## Computed lattice parameter a and maximum zone-centre phonon frequency without LO shift for selected crystals of the Cu3Au type

The values in the table were not taken from experiment but calculated with PBEsol in GPAW: they gave the lattice parameter a and maximum zone-centre phonon frequency without LO shift of 8 crystals of the Cu3Au type.

```json
[
  {"crystal": "Fe3Ni", "a (Å)": 3.5013, "max. phonon at Γ, no LO shift (cm⁻¹)": 324.98},
  {"crystal": "InFe3", "a (Å)": 3.7576, "max. phonon at Γ, no LO shift (cm⁻¹)": 273.13},
  {"crystal": "Cu3Pd", "a (Å)": 3.6644, "max. phonon at Γ, no LO shift (cm⁻¹)": 248.52},
  {"crystal": "MnZn3", "a (Å)": 3.7293, "max. phonon at Γ, no LO shift (cm⁻¹)": 247.51},
  {"crystal": "LuMg3", "a (Å)": 4.5605, "max. phonon at Γ, no LO shift (cm⁻¹)": 230.09},
  {"crystal": "MnPt3", "a (Å)": 3.8761, "max. phonon at Γ, no LO shift (cm⁻¹)": 211.77},
  {"crystal": "LuPt3", "a (Å)": 4.0292, "max. phonon at Γ, no LO shift (cm⁻¹)": 170.35},
  {"crystal": "Ag3Hg", "a (Å)": 4.1324, "max. phonon at Γ, no LO shift (cm⁻¹)": 152.82}
]
```

Reading down the column, we found the largest lattice parameter a for LuMg3 (4.5605 Å) and the smallest lattice parameter a for Fe3Ni (3.5013 Å). Crystals with a larger lattice parameter a mostly had a lower maximum zone-centre phonon frequency without LO shift, though the tendency was not strict. This did not hold for LuMg3 and LuPt3. Although the lattice parameter a was larger for LuMg3 (4.5605 Å) than for LuPt3 (4.0292 Å), the maximum zone-centre phonon frequency without LO shift of LuMg3 (230.09 cm⁻¹) was higher than that of LuPt3 (170.35 cm⁻¹).